### Films with (010) faces: minimum direct gap and electron affinity

Below you will find 8 films with (010) faces, each with its minimum direct gap and electron affinity. These numbers were calculated, not measured: the method is r2SCAN, and the program is GPAW.

| crystal | crystal structure | film | minimum direct gap (eV) | electron affinity (eV) |
|---|---|---|---|---|
| OsP2(010) | Pnnm | 17.7 Å | 0.79 | 4.870 |
| SnSiO4(010) | P2_12_12 | 9.8 Å | 2.60 | 4.833 |
| Ga2InSb3(010) | Imm2 | 6.7 Å | 1.04 | 4.610 |
| ZrGeO4(010) | P2_1/c | 7.0 Å | 3.36 | 4.381 |
| Al3As2P(010) | Imm2 | 11.9 Å | 1.95 | 4.239 |
| Tl3AsSe2S(010) | Cm | 14.4 Å | 1.32 | 3.475 |
| CaCl2(010) | Pnnm | 19.2 Å | 5.92 | 2.329 |
| SrSO3(010) | P2_1/m | 5.3 Å | 5.06 | 1.269 |

- Of all the crystals in the table, OsP2(010) has the largest electron affinity, 4.870 eV, and SrSO3(010) has the smallest, 1.269 eV.
- As a general tendency, the minimum direct gap is smaller where the electron affinity is larger.
- The trend is not followed by SnSiO4(010) and Tl3AsSe2S(010). The electron affinity of SnSiO4(010) is larger (4.833 eV, against 3.475 eV for Tl3AsSe2S(010)), while the minimum direct gap of SnSiO4(010), at 2.60 eV, is larger than the 1.32 eV of Tl3AsSe2S(010).